## Table of effective hole mass, volume per atom, band gap and density for crystals that contain sulfur

For 8 crystals that contain sulfur, the effective hole mass, volume per atom, band gap and density were calculated with PBE in VASP and are given in the table.

| crystal | hole mass (mₑ) | volume per atom (Å³) | band gap (eV) | density (g/cm³) |
|---|---|---|---|---|
| SrMgSO (R3m) | 0.6 | 18.05 | 2.274 | 3.68 |
| Tl3SbS4 (I-43m) | 0.7 | 30.66 | 1.438 | 5.84 |
| CeSO (half-Heusler) | 1.3 | 18.95 | 1.111 | 5.50 |
| Mg3ZnHg2S6 (P3m1) | 0.5 | 23.84 | 0.997 | 4.25 |
| Ag3SbS3 (R3c) | 0.6 | 23.67 | 0.945 | 5.43 |
| ScCuS2 (P3m1) | 0.5 | 18.40 | 0.884 | 3.90 |
| CdPb3S4 (R-3m) | 0.3 | 25.40 | 0.719 | 7.05 |
| ZnPb3S4 (R-3m) | 0.2 | 24.23 | 0.333 | 6.98 |

The tendency is clear but not strict: a larger band gap usually means a larger effective hole mass. An exception: SrMgSO, with band gap 2.274 eV, has an effective hole mass of 0.6 mₑ, while CeSO, with band gap 1.111 eV, has 1.3 mₑ. So SrMgSO has the larger band gap, but its effective hole mass is smaller. Of all entries, SrMgSO has the largest band gap, at 2.274 eV, and ZnPb3S4 the smallest, at 0.333 eV.

Densities from PBE are usually slightly too low, because its volumes are slightly larger than measured.